### Density, band gap and shear modulus of crystals that contain lithium

Given below are density, band gap and shear modulus of 6 crystals that contain lithium, as calculated with r2SCAN+D3(BJ)-ATM using the unnamed plane-wave code.

```
crystal,density (g/cm³),band gap (eV),shear modulus (GPa)
BaLiAgGeSe4 (I-4),5.1,1.131,18
BaLi2GeSe4 (I-42m),4.4,1.741,20
Na3LiH4 (Pm-3m),1.4,4.149,26
LiAuO (I4/mmm),9.2,1.313,26
Li3Al2GaO6 (C2/m),4.1,6.238,108
LiAlO2 (R-3m),3.5,7.571,120
```

A tendency is seen: as the band gap rises, the shear modulus mostly rises with it. The trend is not followed by BaLi2GeSe4 and LiAuO. The band gap of BaLi2GeSe4 is larger (1.741 eV, against 1.313 eV for LiAuO), while the shear modulus of BaLi2GeSe4, at 20 GPa, is lower than the 26 GPa of LiAuO.

Averaged over the 3 crystals that contain oxygen, the shear modulus is 85 GPa. Over the remaining crystals it is 21 GPa. At 120 GPa, the shear modulus of LiAlO2 is the highest in the table. The lowest is that of BaLiAgGeSe4, at 18 GPa.